Here we look at 12 point defects in crystals that contain vanadium. For each one, PBEsol calculations in the unnamed code gave the maximum gap near the Fermi level, maximum shift of a host atom and outward shift of the neighbours shown in the table.

```
crystal	crystal structure	defect	max. gap near the Fermi level (eV)	max. shift of a host atom (Å)	mean outward shift of neighbours (Å)
MgV2O6	Amm2	O vacancy (1-fold site), cell of 35 atoms	1.1	0.69	0.695
NaV3O8	P2_1/m	O vacancy (site 6 of 8), cell of 47 atoms	1.6	0.53	0.528
TaVAl2O8	Cm	O vacancy (site 5 of 8), cell of 35 atoms	2.2	0.51	0.369
HfTiV2O8	Cm	V vacancy (5-fold site), cell of 35 atoms	1.5	0.27	0.157
HfVO4	P2_1	O vacancy (site 1 of 4), cell of 23 atoms	1.6	0.26	0.104
Li2VAlO4	Pmmn	Li-on-V antisite, cell of 32 atoms	1.9	0.20	0.105
Na3VO4	I-42m	O vacancy, cell of 31 atoms	2.2	0.20	0.199
LuV4AgO12	P-1	O vacancy (site 6 of 6), cell of 35 atoms	0.8	0.19	0.167
Ca2VO3	C2/m	Ca vacancy, cell of 47 atoms	0.6	0.18	0.133
NbVO5	Cm	Nb-on-V antisite, cell of 28 atoms	1.7	0.17	0.099
Mg2VO3	Immm	O vacancy (site 2 of 2), cell of 47 atoms	1.1	0.15	-0.038
VGaC2	Cm	C vacancy (site 5 of 10), cell of 39 atoms	0.2	0.08	-0.045
```

The largest outward shift of the neighbours in the table belongs to the O vacancy in MgV2O6 (0.695 Å), the smallest to the C vacancy in VGaC2 (-0.045 Å). Crystals with a larger outward shift of the neighbours mostly have a larger maximum shift of a host atom as well. The O vacancy in HfVO4 and the O vacancy in LuV4AgO12 break the rule: the O vacancy in LuV4AgO12 has a larger outward shift of the neighbours (0.167 Å against 0.104 Å) and still a smaller maximum shift of a host atom (0.19 Å against 0.26 Å). The O vacancy in Na3VO4 is another exception: its outward shift of the neighbours is larger than that of the V vacancy in HfTiV2O8 (0.199 Å against 0.157 Å), yet its maximum shift of a host atom is smaller (0.20 Å against 0.27 Å).